The table lists Poisson's ratio, shear modulus and band gap for 12 crystals of space group P-4m2. All values were calculated with PBE in GPAW.

```
crystal  Poisson's ratio  shear modulus (GPa)  band gap (eV)
Si3Sn             0.2261                46.98          0.249
Ge3Sn             0.2314                33.97          0.000
SiGe3             0.2005                50.77          0.168
GaInSb2           0.2688                22.38          0.000
In2SbAs           0.2809                22.06          0.000
Zn2SeS            0.2952                30.07          1.500
InBAs2            0.2622                42.37          0.000
CdZnS2            0.3281                23.91          1.348
GeSiC2            0.1738               163.28          1.496
HgCdSe2           0.3534                14.33          0.000
HfSiC2            0.3810                42.70          0.000
Si7Ge             0.2134                60.51          0.550
```

Of all the crystals here, HfSiC2 has the highest Poisson's ratio. Its value is 0.3810. The lowest Poisson's ratio is that of GeSiC2, 0.1738. Shear modulus and Poisson's ratio tend to move in opposite directions. Where the shear modulus is higher, the Poisson's ratio is mostly lower. HfSiC2 goes against this. Its shear modulus is higher than that of GaInSb2, 42.70 GPa against 22.38 GPa. Yet its Poisson's ratio is higher: 0.3810 against 0.2688. Compare InBAs2 with HfSiC2. Their shear modulus values, 42.37 GPa and 42.70 GPa, nearly match. Their Poisson's ratio values, 0.2622 and 0.3810, clearly do not. Keep in mind that PBE band gaps usually come out smaller than measured band gaps.